For 11 crystals that contain vanadium, the mean nearest-neighbour distance, net spin moment per atom and density were calculated with vdW-DF using SIESTA 5.4.2. The results are given in the table. The mean atomic mass is not a calculated result but follows directly from the chemical formula.

| crystal | mean nearest-neighbour distance (Å) | net moment per atom (μB) | density (g/cm³) | mean atomic mass (u) |
|---|---|---|---|---|
| ZrHf2VO8 (Cmmm) | 2.04 | 0.08 | 6.968 | 52.26 |
| VWO5 (Cc) | 1.82 | 0.14 | 6.435 | 44.97 |
| TiVO4 (Imm2) | 1.91 | 0.17 | 3.837 | 27.13 |
| TiVO4 (I-4m2) | 1.94 | 0.17 | 3.877 | 27.13 |
| TiVO4 (Pmn2_1) | 1.92 | 0.17 | 4.215 | 27.13 |
| VAlO3 (cubic perovskite) | 1.98 | 0.40 | 4.260 | 25.18 |
| Li2VMn3O8 (C2/m) | 1.93 | 0.42 | 4.011 | 25.54 |
| LiV2O4 (spinel) | 1.99 | 0.42 | 3.879 | 24.69 |
| LiV2O4 (P2/m) | 2.02 | 0.43 | 3.812 | 24.69 |
| LiV2O4 (P2_1/m) | 1.95 | 0.43 | 3.576 | 24.69 |
| V2Mn2O7 (C2/m) | 1.81 | 0.91 | 3.712 | 29.43 |

Among the listed crystals, the net spin moment per atom is largest for V2Mn2O7 (0.91 μB) and smallest for ZrHf2VO8 (0.08 μB). The net spin moment per atom tends to decrease as the density increases: crystals whose density is higher mostly have a smaller net spin moment per atom. Although the density of Li2VMn3O8 (4.011 g/cm³) is higher than that of TiVO4 (Imm2) (3.837 g/cm³), the net spin moment per atom of Li2VMn3O8 (0.42 μB) is larger than that of TiVO4 (Imm2) (0.17 μB). The same deviation occurs for VAlO3 relative to TiVO4 (I-4m2). The higher density belongs to VAlO3 (4.260 g/cm³ vs. 3.877 g/cm³), but its net spin moment per atom is larger (0.40 μB vs. 0.17 μB). A mean net spin moment per atom of 0.17 μB is found for the 3 crystals that contain titanium, and one of 0.40 μB for the rest.